Calculated volume per atom, effective electron mass, density and electronic permittivity for crystals of space group Pmn2_1 that contain oxygen

VASP was used to calculate volume per atom, effective electron mass, density and electronic permittivity at the PBEsol level for 7 crystals of space group Pmn2_1 that contain oxygen, and the table reports the values obtained.

| crystal | volume per atom (Å³) | electron mass (mₑ) | density (g/cm³) | electronic relative permittivity |
|---|---|---|---|---|
| SnSiO4 | 9.957 | 0.29 | 5.9 | 4.07 |
| GaHO2 | 7.834 | 0.29 | 5.4 | 3.98 |
| KLaC2O6 | 13.565 | 1.60 | 3.6 | 2.91 |
| AlHO2 | 6.990 | 0.39 | 3.6 | 3.24 |
| Li3AsO4 | 10.500 | 0.59 | 3.2 | 2.85 |
| RbNaLi2O2 | 15.703 | 0.45 | 2.7 | 3.13 |
| Li3PO4 | 9.647 | 0.61 | 2.5 | 2.57 |

The highest electronic permittivity in the table belongs to SnSiO4 (4.07), the lowest to Li3PO4 (2.57). In general, where the effective electron mass is larger, the electronic permittivity is lower. KLaC2O6 and Li3AsO4 deviate from this tendency. KLaC2O6 has the larger effective electron mass of the two (1.60 mₑ against 0.59 mₑ), yet its electronic permittivity is higher than that of Li3AsO4 (2.91 against 2.85).